The following table presents calculated values of the density of states near the Fermi level and work function for 12 films with (100) faces. The calculations were performed in SIESTA 5.4.2 with LDA. Structural relaxation had been carried out beforehand with PBEsol, and the resulting structures were used without further change.

| crystal | crystal structure | film | DOS within 0.2 eV of the Fermi level (states/eV per atom) | work function (eV) |
|---|---|---|---|---|
| IrO2(100) | rutile | 9.0 Å | 0.7 | 6.6 |
| Ni3Pd(100) | Pmmn | 6.2 Å | 2.0 | 5.4 |
| NiPtMo(100) | Imm2 | 5.4 Å | 0.8 | 4.9 |
| NiPtSiGe(100) | Pmn2_1 | 5.3 Å | 0.6 | 4.8 |
| V2CoRuGe2(100) | Pmn2_1 | 9.4 Å | 1.0 | 4.7 |
| TiPtSi2(100) | Pmn2_1 | 6.0 Å | 0.6 | 4.7 |
| Al2CoCu(100) | Pmn2_1 | 4.1 Å | 0.6 | 4.6 |
| Co3Pd(100) | Imm2 | 6.4 Å | 1.4 | 4.5 |
| TiNbSi4(100) | Pmma | 3.6 Å | 0.7 | 4.4 |
| TiTaRu2(100) | Pmma | 4.4 Å | 0.6 | 4.4 |
| GaSn2Pb2(100) | P2/c | 12.2 Å | 0.4 | 3.9 |
| WMo(100) | Cmmm | 7.9 Å | 1.3 | 3.8 |

The work function does not appear to follow the density of states near the Fermi level in any consistent way across this set of crystals.